Computed formation energy and lattice parameter a for a set of crystals of space group P3m1 that contain carbon

The formation energy and lattice parameter a given below for 11 crystals of space group P3m1 that contain carbon were obtained from r2SCAN calculations performed with VASP. Unlike the other columns, the mean atomic mass is obtained from the formula alone and not from the calculations.

```
crystal     formation energy (eV/atom)  mean atomic mass (u)  a (Å)
Ge6SnC                          0.2544                    71  3.896
Si5Ge5C2                        0.3935                    44  3.682
Hf4PtSnC4                      −0.3535                   108  3.610
Si5Ge3SnC3                      0.2742                    43  3.255
TiWSiC3                         0.0263                    49  3.180
Si3Sn4C9                        0.9344                    42  3.175
TaNbMoC3                       −0.4364                    68  3.139
ZrNb3Mo2C3                     −0.4770                    66  3.132
Nb3Al3C4                        0.0008                    41  3.120
TaSi5C6                        −0.2173                    33  3.119
Si5GeC6                        −0.2385                    24  3.103
```

On the whole, the mean atomic mass tends to be higher where the lattice parameter a is larger. A comparison of Si5Ge5C2 and TaNbMoC3 runs against this tendency. Si5Ge5C2 has the larger lattice parameter a of the two (3.682 Å against 3.139 Å), while its mean atomic mass (44 u) is lower than that of TaNbMoC3 (68 u). ZrNb3Mo2C3 and Si5GeC6 have almost the same lattice parameter a (3.132 Å and 3.103 Å) but clearly different values of mean atomic mass (66 u and 24 u). Taking the 4 entries that contain germanium separately, we obtain a mean lattice parameter a of 3.484 Å, against 3.211 Å for the rest of the table. Across the table, the lattice parameter a is largest for Ge6SnC (3.896 Å) and smallest for Si5GeC6 (3.103 Å).